Table of ionisation energy and band gap for sheets that contain chlorine

The following 17 sheets that contain chlorine were calculated with HSE06@PBE in GPAW 26.7.0, and the table gives their ionisation energy and band gap. The crystal structures had been relaxed with PBE+D3(BJ) before these calculations.

```
crystal                   form  ionisation energy (eV)  band gap (eV)
MgCl2                 4 layers                   9.041           7.07
Re3S4Cl           single layer                   7.195           2.21
Re3Se4Cl          single layer                   6.706           1.82
Mg2Br3Cl              2 layers                   8.117           5.96
BiClO             single layer                   8.171           3.78
LiBiCl4           single layer                   8.117           3.84
AlAgCl4               4 layers                   7.670           4.51
NbS2Cl2               2 layers                   5.863           2.38
ZrCl2             single layer                   4.106           1.53
AlClO                 3 layers                   8.892           7.30
ZnCl2                 4 layers                   8.873           5.78
CdCl2                 5 layers                   8.902           4.84
LuYCl6                2 layers                   9.256           6.50
LiGaCl4               2 layers                   8.730           4.54
In2NCl            single layer                   6.084           1.82
CaCl2     parallel, Cl over Ca                   9.009           7.23
AlCl3                 3 layers                   8.787           6.72
```

Of the crystals listed, AlClO has the largest band gap, at 7.30 eV, and ZrCl2 the smallest, at 1.53 eV. In general, the ionisation energy is higher where the band gap is larger. The relation is a tendency, not a rule. A counterexample is AlClO against LuYCl6: its band gap is larger (7.30 eV against 6.50 eV), but its ionisation energy of 8.892 eV is lower than the 9.256 eV of LuYCl6.